**Table of crystals that contain iron with mean nearest-neighbour distance and Fermi velocity**

The following table holds calculated mean nearest-neighbour distance and Fermi velocity for 16 crystals that contain iron. GPAW was used with PBE for all of them.

```
crystal,structure,mean nearest-neighbour distance (Å),mean Fermi velocity (×10⁵ m/s)
MnAlFe2,Heusler,2.462,1.30
FeNiO2,P4/mmm,2.106,1.30
TiFeP,half-Heusler,2.381,1.82
MgFeO2,R-3m,2.119,1.94
FeCoNi2,Heusler,2.452,1.96
HfCrFe2,P4/mmm,2.509,2.04
MnFe2Co,P4mm,2.448,2.26
FeSb,NiAs type,2.573,2.92
Fe2PdIr,P4/mmm,2.653,3.06
Fe3Ge,Fm-3m,2.486,3.07
FeCoPt2,Pmmm,2.680,3.09
Ti2FeMo,P2/m,2.568,3.09
FeNiPtMo,P4mm,2.605,3.15
FeRu,R-3m,2.609,3.86
Fe2NiPt,Cmmm,2.605,4.29
FeCoCuPb,F-43m,2.677,4.44
```

Crystals with a larger mean nearest-neighbour distance mostly have a higher Fermi velocity as well. The tendency does not hold for FeCoPt2 and Fe2NiPt. The mean nearest-neighbour distance of FeCoPt2 is 2.680 Å, that of Fe2NiPt is 2.605 Å. The Fermi velocity of FeCoPt2 is 3.09 ×10⁵ m/s, that of Fe2NiPt is 4.29 ×10⁵ m/s, so it is lower for FeCoPt2. Group the crystals by whether they contain platinum. There are 3 that do, with a mean Fermi velocity of 3.51 ×10⁵ m/s. The others have a mean Fermi velocity of 2.54 ×10⁵ m/s.